# The electronic permittivity, static permittivity, mean nearest-neighbour distance and formation energy of crystals of space group P-3m1

Using PBE+D3(BJ) calculations run in the unnamed code, the electronic permittivity, static permittivity, mean nearest-neighbour distance and formation energy were determined for 6 crystals of space group P-3m1. The results are shown below.

```
crystal  electronic relative permittivity  static relative permittivity  mean nearest-neighbour distance (Å)  formation energy (eV/atom)
ZrSnS4                               8.92                          25.2                               2.5693                       -1.11
HfSnS4                               8.29                          22.3                               2.5606                       -1.12
Sn2SeS3                              9.06                          16.7                               2.6117                       -0.50
CaPb3I8                              5.55                          12.8                               3.1745                       -1.19
WSeS                                12.39                          12.5                               2.4516                       -0.75
Al2SeS                               6.36                           8.3                               2.3822                       -0.78
```

In these crystals, a higher electronic permittivity generally goes along with a higher formation energy. The trend does not hold for every pair. For ZrSnS4 the electronic permittivity is 8.92, higher than the 6.36 of Al2SeS, but the formation energy of ZrSnS4 is -1.11 eV/atom, which is lower than the -0.78 eV/atom found for Al2SeS. Comparing ZrSnS4 with Sn2SeS3 is instructive here: their electronic permittivity differs only slightly, 8.92 against 9.06, while their formation energy is clearly different, -1.11 eV/atom against -0.50 eV/atom. The electronic permittivity ranges from 5.55 for CaPb3I8 to 12.39 for WSeS.